## Crystals of space group P-62m that contain sulfur, calculated lattice parameter a and density

Using UPET 0.3.1 with PET-OMat-S, we computed the lattice parameter a and density of 7 crystals of space group P-62m that contain sulfur. The table gives the values.

```
crystal    a (Å)  density (g/cm³)
V3Ag2TeS6  5.552            5.302
Na2V3TeS6  5.608            3.742
CaMgCdS3   6.655            3.268
CaMgCuS3   6.326            2.956
NaS        7.680            1.993
LiS        6.809            1.929
KS         8.595            1.877
```

There was a general trend in the table for the lattice parameter a to be smaller when the density was higher. Comparing CaMgCdS3 with CaMgCuS3 gave an exception. CaMgCdS3 had a higher density, 3.268 g/cm³ against 2.956 g/cm³, and still a lattice parameter a that was larger, 6.655 Å against 6.326 Å.

KS came out with the largest lattice parameter a, 8.595 Å, while V3Ag2TeS6 had the smallest lattice parameter a, 5.552 Å. In the series LiS 6.809 Å, NaS 7.680 Å, KS 8.595 Å, where one element moved down its group, the lattice parameter a increased at every step.